Table of minimum optical phonon frequency and maximum zone-centre phonon frequency without LO shift for crystals of three elements

The values in this table are calculated minimum optical phonon frequency and maximum zone-centre phonon frequency without LO shift for 11 crystals of three elements, obtained with PET-OMat-S as implemented in UPET 0.3.1.

```
crystal   structure  min. optical phonon at Γ (cm⁻¹)  max. phonon at Γ, no LO shift (cm⁻¹)
NaCrF3         Cmcm                          -321.02                                491.43
TiTaO4      P-42_1m                           111.71                                727.28
Sc3GaN4        Pmmm                            60.37                                634.20
Co3IrRu3       P3m1                            29.77                                277.57
Mg4As2Se      P-6m2                           -32.09                                421.23
Cs3RbCl4       Cmmm                            26.13                                138.28
In2BAs3        Imm2                            51.01                                574.84
FeCoNi2        Pmmm                           138.43                                271.94
Ga5SbP6        P3m1                            13.54                                351.28
VCo4Ru5      P4/mmm                            73.77                                218.24
K3ErI6        Fm-3m                           -48.71                                136.93
```

No clear connection between the maximum zone-centre phonon frequency without LO shift and the minimum optical phonon frequency appears in these data. The minimum optical phonon frequency is highest for FeCoNi2 (138.43 cm⁻¹) and lowest for NaCrF3 (-321.02 cm⁻¹). Any negative value in the phonon column represents an imaginary frequency. Such a value means that this form of the structure is not stable.